# Films with (100) faces and their calculated surface energy and mean nearest-neighbour distance

Collected here are the surface energy and mean nearest-neighbour distance of 10 films with (100) faces. None of the values is taken from experiment, since each was obtained in a PET-OMAD-S+D3(BJ) calculation with UPET.

| crystal | crystal structure | film | surface energy (J/m²) | mean nearest-neighbour distance (Å) |
|---|---|---|---|---|
| SrCaTi2O6(100) | I-42m | 8.1 Å | 1.553 | 1.9727 |
| Al4GaSb5(100) | Imm2 | 8.7 Å | 0.833 | 2.6368 |
| Al3In2As5(100) | Imm2 | 4.1 Å | 0.822 | 2.4524 |
| ScNbO4(100) | Pmn2_1 | 6.8 Å | 1.427 | 1.8928 |
| ZnCdHgTe3(100) | Imm2 | 4.5 Å | 0.420 | 2.6561 |
| ScGaN2(100) | Pmn2_1 | 10.0 Å | 1.855 | 1.9346 |
| AlGa2Sb3(100) | I-4m2 | 4.4 Å | 0.720 | 2.6057 |
| NaZnAs(100) | P4/nmm | 6.2 Å | 0.916 | 2.6067 |
| AlInP2(100) | Pmn2_1 | 4.0 Å | 0.923 | 2.3541 |
| HfO2(100) | Pca2_1 | 7.8 Å | 1.907 | 1.9947 |

Crystals with a larger mean nearest-neighbour distance tend to have a lower surface energy, although the trend is not strict. An exception to the trend appears when HfO2(100) is compared with ScNbO4(100). The mean nearest-neighbour distance of HfO2(100), 1.9947 Å, is larger than that of ScNbO4(100), 1.8928 Å, and still its surface energy is higher, 1.907 J/m² against 1.427 J/m². The mean nearest-neighbour distance of ZnCdHgTe3(100), 2.6561 Å, is the largest in the set, whereas that of ScNbO4(100), 1.8928 Å, is the smallest.